Results for crystals of space group Fm-3m: elastic constant C44, shear modulus, mean nearest-neighbour distance and elastic constant C11

Listed below are 7 crystals of space group Fm-3m together with their elastic constant C44, shear modulus, mean nearest-neighbour distance and elastic constant C11. These quantities were computed with MACE-MPA-0, and the calculations were run in MACE.

```
crystal,C44 (GPa),shear modulus (GPa),mean nearest-neighbour distance (Å),C11 (GPa)
Cs2HfI6,4.5,3,3.1740,8.84
Ti3Al,73.0,35,2.7628,134.78
La2MnGa6,32.2,42,2.6954,140.40
Li6MgCl8,22.1,18,2.5553,50.09
Li6ZnCl8,21.2,18,2.5406,49.34
Sr2TiSnO6,87.9,92,2.1484,285.92
AlFe6SnC2,97.6,109,2.0652,374.33
```

The values of the mean nearest-neighbour distance span the interval between 2.0652 Å, found for AlFe6SnC2, and 3.1740 Å, found for Cs2HfI6. A larger mean nearest-neighbour distance is, for the most part, accompanied by a lower shear modulus. A counterexample is provided by La2MnGa6 and Li6ZnCl8. With a mean nearest-neighbour distance of 2.6954 Å, La2MnGa6 exceeds the 2.5406 Å of Li6ZnCl8 in this respect, yet its shear modulus is higher: 42 GPa, as opposed to 18 GPa for Li6ZnCl8.